Minimum direct gap, electron affinity and mean nearest-neighbour distance of films that contain aluminium

For 10 films that contain aluminium, minimum direct gap, electron affinity and mean nearest-neighbour distance as calculated with r2SCAN using the unnamed plane-wave code.

```
crystal	crystal structure	film	minimum direct gap (eV)	electron affinity (eV)	mean nearest-neighbour distance (Å)
AlInSbN(11-20)	P3m1	7.7 Å	0.27	4.6	2.10
AlGaInP3(010)	Imm2	5.9 Å	1.03	4.8	2.39
Al2Ga3SbP4(11-20)	R3m	7.9 Å	1.53	4.1	2.36
AlInP2(11-20)	R3m	9.9 Å	1.64	4.3	2.41
Al3GaP2N2(11-20)	P3m1	7.0 Å	1.83	3.7	2.01
Al2GaInSbAs3(010)	Cm	4.2 Å	2.09	3.6	2.45
GaAlP2(11-20)	P3m1	7.6 Å	2.21	3.7	2.32
NbAlO4(100)	P2_1	9.7 Å	3.03	4.8	1.86
ScZnAlO4(11-20)	R3m	4.8 Å	3.49	2.5	1.87
LiAlO2(11-20)	R-3m	5.6 Å	4.22	2.0	1.84
```

Where minimum direct gap is larger, electron affinity is mostly smaller. For NbAlO4(100) the minimum direct gap is larger than for Al2Ga3SbP4(11-20) (3.03 eV, 1.53 eV), but the electron affinity is larger (4.8 eV, 4.1 eV). Mean electron affinity: 3.1 eV for the 3 crystals that contain oxygen, 4.1 eV for the rest.